## Computed band gap and lattice parameter a across crystals of space group R3m that contain sulfur

Here we compare band gap and lattice parameter a for 15 crystals of space group R3m that contain sulfur. The values come from calculations with PW91, run in SIESTA 5.4.2.

| crystal | band gap (eV) | a (Å) |
|---|---|---|
| MgHg4SeS4 | 0.0 | 4.24 |
| CrTlS2 | 0.0 | 3.58 |
| Hg2SeS | 0.0 | 4.33 |
| Zn3Cd2TeS4 | 0.0 | 4.07 |
| CdCu4S5 | 0.0 | 3.74 |
| CrCuS2 | 0.4 | 3.53 |
| CrAuS2 | 0.5 | 3.52 |
| Cd4Se3S | 0.6 | 4.34 |
| Cd2SeS | 0.7 | 4.29 |
| Cd7SeS6 | 0.8 | 4.23 |
| CrAgS2 | 0.8 | 3.54 |
| Cd5SeS4 | 0.8 | 4.20 |
| Zn5SeS4 | 1.6 | 3.88 |
| MgZn4SeS4 | 1.7 | 3.94 |
| Mg4Se3S | 2.6 | 4.21 |

Replace one element by the next one down its group: CrCuS2 0.4 eV, CrAgS2 0.8 eV, CrAuS2 0.5 eV. The band gap follows no single direction. Compare band gap with lattice parameter a. No clear pattern emerges in this table. The 3 crystals that contain magnesium have a mean band gap of 1.4 eV. The others average 0.5 eV.